### Results for crystals that contain nitrogen: Poisson's ratio, Young's modulus and Debye temperature

Listed below are 11 crystals that contain nitrogen together with their Poisson's ratio, Young's modulus and Debye temperature, as calculated with PBEsol using the unnamed code.

```
crystal    structure  Poisson's ratio  Young's modulus (GPa)  elastic Debye temperature (K)
ZrGeN2        P4/mmm             0.32                  213.8                            507
In6As5N         P31m             0.31                   71.6                            244
HfMo2N3         C2/m             0.24                  519.2                            661
Zr2HfNbN4      I-4m2             0.26                  409.7                            615
Zr3HfN4        P-6m2             0.25                  410.1                            622
Zr3HfN4         Cmmm             0.25                  403.4                            615
TaVN            P3m1             0.28                  355.9                            506
TaNbN2          Pmm2             0.22                  592.4                            680
Y3Sc4N7         R-3m             0.20                  340.6                            741
TaSeN         P4/nmm             0.35                  178.8                            342
CrMo3N4        P-6m2             0.25                  566.7                            796
```

The highest Poisson's ratio in the table belongs to TaSeN (0.35), the lowest to Y3Sc4N7 (0.20). A crystal with a higher Poisson's ratio usually has a lower Debye temperature, with some exceptions. One counterexample is CrMo3N4, whose Poisson's ratio of 0.25 is higher than that of HfMo2N3 (0.24). Its Debye temperature of 796 K is nevertheless higher than the 661 K found for HfMo2N3.